How crystals with the cubic Laves structure compare in formation energy, density and lattice parameter a

Using PET-MAD-S 1.6 as implemented in UPET 0.3.1, we computed the formation energy, density and lattice parameter a of 7 crystals with the cubic Laves structure, and the table shows them side by side.

| crystal | formation energy (eV/atom) | density (g/cm³) | a (Å) |
|---|---|---|---|
| LaAl2 | −0.537 | 4.7 | 8.1570 |
| YAl2 | −0.585 | 3.9 | 7.8660 |
| TaRu2 | −0.075 | 13.9 | 7.1590 |
| SrRh2 | −0.295 | 8.6 | 7.6872 |
| V2W | 0.004 | 11.3 | 6.9491 |
| CdPd2 | −0.226 | 10.5 | 7.4394 |
| ScAl2 | −0.538 | 3.1 | 7.5334 |

YAl2 has the lowest formation energy in the set, −0.585 eV/atom, while that of V2W is the highest, at 0.004 eV/atom. Where the density is higher, the formation energy is usually higher too. YAl2 and ScAl2 do not fit the pattern. The density of YAl2, 3.9 g/cm³, is higher than that of ScAl2, 3.1 g/cm³, but its formation energy is lower: −0.585 eV/atom versus −0.538 eV/atom. No simple trend in formation energy appears down the group: ScAl2 −0.538 eV/atom, YAl2 −0.585 eV/atom, LaAl2 −0.537 eV/atom. The 3 crystals that contain aluminium have a mean formation energy of −0.553 eV/atom, against −0.148 eV/atom for the rest.